The table below lists the elastic constant C33 and shear modulus of 10 crystals of space group I-4m2, all calculated with GFN1-xTB in tblite 0.8.0. These results don't show which of the crystals can be made in practice, and a few of them exist only on paper.

```
crystal     C33 (GPa)  shear modulus (GPa)
Al3Ga4As6P      85.80                   31
AlIn4P5         88.29                   27
GaIn2AsP2       90.43                   24
AlGa4As3P2      91.48                   33
Al2InP3         93.81                   31
Ga2InAsP2       99.02                   32
Al5AsP4        100.66                   36
AlGa2In2P5     101.88                   33
Si4SnC5        298.26                  120
B3PN2          535.29                  231
```

- The elastic constant C33 and the shear modulus follow each other fairly well. A higher elastic constant C33 usually means a higher shear modulus.
- Not every crystal fits, though. GaIn2AsP2 has an elastic constant C33 of 90.43 GPa against 85.80 GPa for Al3Ga4As6P, but its shear modulus, at 24 GPa, is lower than the 31 GPa of Al3Ga4As6P.
- Among these crystals, B3PN2 has the highest shear modulus, at 231 GPa, while GaIn2AsP2 has the lowest shear modulus, at 24 GPa.
- Averaged over the 6 crystals that contain aluminium, the shear modulus is 32 GPa. For the others it is 102 GPa.